A table of maximum atomic spin moment and degree of spin polarisation near the Fermi level for crystals that contain ruthenium

The table lists the calculated maximum atomic spin moment and degree of spin polarisation near the Fermi level of 12 crystals that contain ruthenium, obtained at the PBE level with Quantum ESPRESSO 7.5. The atomic positions and cells came from an earlier relaxation with PBEsol. The mean atomic mass in the table was not a result of the calculations. It followed directly from the chemical formula.

| crystal | structure | max. spin moment of an atom (μB) | degree of spin polarisation (%) | mean atomic mass (u) |
|---|---|---|---|---|
| SrRuO3 | cubic perovskite | 0.88 | 1 | 47.3 |
| Sr2HfRuO6 | I4/m | 1.07 | 99 | 55.1 |
| SrRu2PbO6 | Imm2 | 1.01 | 39 | 59.3 |
| Fe6Ru | C2/m | 2.40 | 30 | 62.3 |
| Co8NiRu | P3m1 | 1.76 | 49 | 63.1 |
| HfRuPb2O6 | I4mm | 1.04 | 94 | 79.0 |
| MnCoRu2 | P3m1 | 0.61 | 7 | 79.0 |
| TaRuPb2O6 | Pmm2 | 0.57 | 55 | 79.2 |
| CoNiRu2 | P-6m2 | 1.12 | 8 | 79.9 |
| Co2Rh2Ru | I4/mmm | 1.77 | 21 | 85.0 |
| CoRu5 | P-6m2 | 1.28 | 3 | 94.0 |
| PtRu7 | Im-3m | 0.83 | 4 | 112.8 |

No crystal in the table exceeded the maximum atomic spin moment of Fe6Ru, which came to 2.40 μB, and none fell below the 0.57 μB of TaRuPb2O6. No clear link between the degree of spin polarisation near the Fermi level and the maximum atomic spin moment emerged from these values. The mean maximum atomic spin moment was 0.91 μB for the 5 crystals that contain oxygen and 1.40 μB for the remainder.